## Crystals of three elements: maximum atomic spin moment, formation energy, band gap on the k-point mesh and volume per atom

The rows hold 10 crystals of three elements. Their maximum atomic spin moment, formation energy, band gap on the k-point mesh and volume per atom are calculated values, obtained with PBE+U in VASP 6.6.1. Gaps under 0.1 eV are given as zero.

| crystal | structure | max. spin moment of an atom (μB) | formation energy (eV/atom) | gap on the k-point mesh (eV) | volume per atom (Å³) |
|---|---|---|---|---|---|
| GdAlAg | P2_1/m | 6.98 | −0.386 | 0.00 | 22.23 |
| Eu2Ag2Ge3 | Cmcm | 6.73 | −0.444 | 0.00 | 23.22 |
| Eu2AlAu2 | P4/mbm | 6.76 | −0.572 | 0.00 | 26.19 |
| GdGaSb2 | P6/mmm | 6.92 | −0.592 | 0.00 | 26.32 |
| Eu2Mg3Sb4 | Cmce | 6.73 | −0.695 | 0.00 | 27.64 |
| Cr2Sn2O7 | I4_1/amd | 3.10 | −1.834 | 1.22 | 11.77 |
| CdCoF4 | I4_1/a | 2.79 | −2.397 | 2.48 | 12.95 |
| Rb3Mn2F9 | P6_3/mmc | 3.95 | −2.876 | 0.10 | 17.65 |
| EuB2O4 | Pbcn | 6.74 | −3.093 | 2.03 | 12.85 |
| Gd3GaO6 | Cmc2_1 | 6.84 | −3.495 | 3.42 | 14.26 |

Crystals with a higher formation energy tend to have a smaller band gap on the k-point mesh. Compare Cr2Sn2O7 with Rb3Mn2F9. The formation energy is −1.834 eV/atom for Cr2Sn2O7 and −2.876 eV/atom for Rb3Mn2F9. The band gap on the k-point mesh is 1.22 eV and 0.10 eV. So Cr2Sn2O7 has the higher formation energy and yet the larger band gap on the k-point mesh. The crystals that contain oxygen, 3 of them, have a mean band gap on the k-point mesh of 2.22 eV. For those that do not, it is 0.37 eV.